Crystals of space group R-3m that contain boron: Poisson's ratio, formation energy, mean nearest-neighbour distance and shear modulus

This data set lists the Poisson's ratio, formation energy, mean nearest-neighbour distance and shear modulus of 8 crystals of space group R-3m that contain boron, all calculated with PBEsol in VASP 6.6.1.

```
crystal	Poisson's ratio	formation energy (eV/atom)	mean nearest-neighbour distance (Å)	shear modulus (GPa)
YHf2B6	0.133	-0.920	2.059	226.01
ZrV2B6	0.176	-0.793	1.946	224.49
TaNb2B6	0.208	-0.765	1.998	223.69
V2MoB6	0.212	-0.640	1.924	219.90
Nb2MoB6	0.234	-0.637	1.969	197.05
TiMo2B6	0.231	-0.631	1.942	193.54
Ta2MoB6	0.247	-0.577	1.970	192.83
Y2MgB6	0.174	-0.434	2.075	136.11
```

YHf2B6 has the highest shear modulus in this set, 226.01 GPa, while Y2MgB6 has the lowest, 136.11 GPa. Sorted by formation energy, the crystals stand in exactly the reverse of their order by shear modulus, without exception. The series V2MoB6 219.90 GPa, Nb2MoB6 197.05 GPa, Ta2MoB6 192.83 GPa replaces one element by the next heavier member of its group each time. The shear modulus decreases at each step.